Calculated mean nearest-neighbour distance and density for crystals that contain germanium

Values of mean nearest-neighbour distance and density for 15 crystals that contain germanium are given below. They were computed with SevenNet using SevenNet-0. The mean atomic mass is not a calculated result. It follows from the chemical formula.

| crystal | mean atomic mass (u) | mean nearest-neighbour distance (Å) | density (g/cm³) |
|---|---|---|---|
| Si3GeC2 (C2) | 30 | 1.9784 | 3.761 |
| TiGe3O8 (P2/m) | 33 | 1.9130 | 5.446 |
| Si11Ge3 (Imm2) | 38 | 2.3823 | 2.972 |
| Mg3CdGe4O8 (Pm) | 38 | 1.9352 | 4.118 |
| Si3Ge (R-3m) | 39 | 2.3774 | 3.088 |
| Si8Ge5C (R3m) | 43 | 2.3071 | 3.564 |
| CuGeP2 (Ama2) | 50 | 2.2885 | 4.270 |
| HfGeSn2O8 (Cmm2) | 51 | 1.9945 | 7.183 |
| Hf2GeSnO8 (Imm2) | 56 | 1.9948 | 7.813 |
| SiGe2 (I-4m2) | 58 | 2.4333 | 4.285 |
| VMoGe4 (P2_1/m) | 73 | 2.5781 | 7.677 |
| Ge3As4 (I-43d) | 74 | 2.4935 | 5.360 |
| Ge9Pb (R3m) | 86 | 2.5156 | 5.544 |
| PdPtSiGe (Pmn2_1) | 101 | 2.4697 | 10.411 |
| SiGeSnPb (Pmm2) | 107 | 2.6691 | 5.762 |

The largest mean nearest-neighbour distance in the table is that of SiGeSnPb (2.6691 Å), the smallest that of TiGe3O8 (1.9130 Å). The data show a general tendency for mean atomic mass to increase as mean nearest-neighbour distance increases. Si11Ge3 departs from the tendency relative to HfGeSn2O8: mean nearest-neighbour distance 2.3823 Å against 1.9945 Å, mean atomic mass 38 u against 51 u. Its mean atomic mass is thus lower although its mean nearest-neighbour distance is larger. The tendency also fails for Si3Ge relative to Hf2GeSnO8. With mean nearest-neighbour distance values of 2.3774 Å and 1.9948 Å, Si3Ge has the larger mean nearest-neighbour distance, whereas its mean atomic mass of 39 u is lower than the value of 56 u for Hf2GeSnO8.